# Calculated ionisation energy, electron affinity and minimum direct gap of films that contain antimony

This table holds calculated ionisation energy, electron affinity and minimum direct gap for 7 films that contain antimony. The calculations used LDA as implemented in SIESTA. The structures used here were first relaxed with PBE.

| crystal | crystal structure | film | ionisation energy (eV) | electron affinity (eV) | minimum direct gap (eV) |
|---|---|---|---|---|---|
| AlIn2SbAs2(100) | Imm2 | 4.4 Å | 5.248 | 3.9 | 1.3 |
| Ga3SbAsP(11-20) | P3m1 | 6.2 Å | 5.114 | 4.8 | 0.4 |
| Al2GaSb3(11-20) | P3m1 | 4.4 Å | 5.099 | 3.8 | 1.4 |
| In5Sb2As3(100) | Imm2 | 9.0 Å | 4.897 | 4.2 | 0.7 |
| Al4GaSb5(11-20) | R3m | 8.8 Å | 4.866 | 4.1 | 1.2 |
| Ga3InSb4(11-20) | R3m | 11.2 Å | 4.627 | 4.2 | 0.4 |
| BaMg2Sb2(10-11) | P-3m1 | 7.4 Å | 4.428 | 3.4 | 1.1 |

In most cases, the electron affinity is smaller where the minimum direct gap is larger. Compare AlIn2SbAs2(100) and BaMg2Sb2(10-11): minimum direct gap 1.3 eV against 1.1 eV, electron affinity 3.9 eV against 3.4 eV. Despite the larger minimum direct gap, AlIn2SbAs2(100) has the larger electron affinity. Averaged over the 3 crystals that contain aluminium, the minimum direct gap is 1.3 eV. Averaged over the others, it is 0.7 eV.